### Mean nearest-neighbour distance and band gap in crystals of space group I-4

Using r2SCAN as implemented in VASP, the mean nearest-neighbour distance and band gap were computed for 9 crystals of space group I-4. The table summarizes these values.

| crystal | mean nearest-neighbour distance (Å) | band gap (eV) |
|---|---|---|
| Ga4SbAs5 | 2.50 | 0.2 |
| MgGa2SiAs4 | 2.42 | 0.9 |
| ZnAl2Se4 | 2.41 | 2.9 |
| MgCdGe2P4 | 2.39 | 1.8 |
| Al2HgS4 | 2.30 | 2.5 |
| AlAu2BSe4 | 2.26 | 0.7 |
| KLaZrTiO6 | 2.11 | 3.1 |
| Hf2NbGaO8 | 1.92 | 3.5 |
| Hf2TaAlO8 | 1.89 | 3.9 |

As a rule, though not without exceptions, the crystals whose band gap is larger are those whose mean nearest-neighbour distance is smaller. A case that does not fit is that of ZnAl2Se4 and AlAu2BSe4. The band gap is 2.9 eV for ZnAl2Se4 and 0.7 eV for AlAu2BSe4, and the mean nearest-neighbour distance is 2.41 Å and 2.26 Å, so the crystal with the larger band gap here has the larger mean nearest-neighbour distance. Among the crystals in the table, Ga4SbAs5 has the largest mean nearest-neighbour distance, at 2.50 Å, and Hf2TaAlO8 the smallest, at 1.89 Å.